# Band gap, mean nearest-neighbour distance and electron affinity of films that contain indium

PBEsol calculations in VASP gave the band gap, mean nearest-neighbour distance and electron affinity listed here for 13 films that contain indium.

| crystal | crystal structure | film | band gap (eV) | mean nearest-neighbour distance (Å) | electron affinity (eV) |
|---|---|---|---|---|---|
| Ga2InP3(110) | Cmc2_1 | 3.9 Å | 2.1 | 2.32 | 3.591 |
| Sc2InN3(010) | Immm | 6.8 Å | 1.1 | 2.22 | 2.999 |
| Al2InAs3(11-20) | P3m1 | 8.2 Å | 1.1 | 2.47 | 4.161 |
| Al2GaIn3As3P3(010) | Cm | 12.3 Å | 1.1 | 2.42 | 4.146 |
| Ga2InSb3(11-20) | P3m1 | 4.4 Å | 1.0 | 2.64 | 3.858 |
| In4AsPN2(100) | – | 8 Å, As at the surface | 0.9 | 2.22 | 4.321 |
| AlGaInN3(100) | P2_1 | 4.9 Å | 0.8 | 1.91 | 4.351 |
| In2O3(100) | C2/m | 11.6 Å | 0.7 | 2.09 | 5.697 |
| In5As3P2(110) | – | 11 Å, P at the surface | 0.7 | 2.58 | 4.367 |
| In2BAs3(11-20) | P3m1 | 8.0 Å | 0.6 | 2.33 | 4.204 |
| GaInN2(100) | Pmn2_1 | 5.0 Å | 0.6 | 1.94 | 4.755 |
| ScGaIn2N4(010) | – | 9 Å, Ga at the surface | 0.3 | 2.19 | 4.429 |
| ScAlIn2N4(110) | – | 9 Å, Al at the surface | 0.2 | 2.16 | 4.172 |

Crystals with a larger electron affinity mostly have a smaller band gap. Not all crystals follow this. In2O3(100) has a larger electron affinity than ScAlIn2N4(110) (5.697 eV against 4.172 eV) but a larger band gap (0.7 eV against 0.2 eV). The electron affinity ranges from 2.999 eV for Sc2InN3(010) to 5.697 eV for In2O3(100).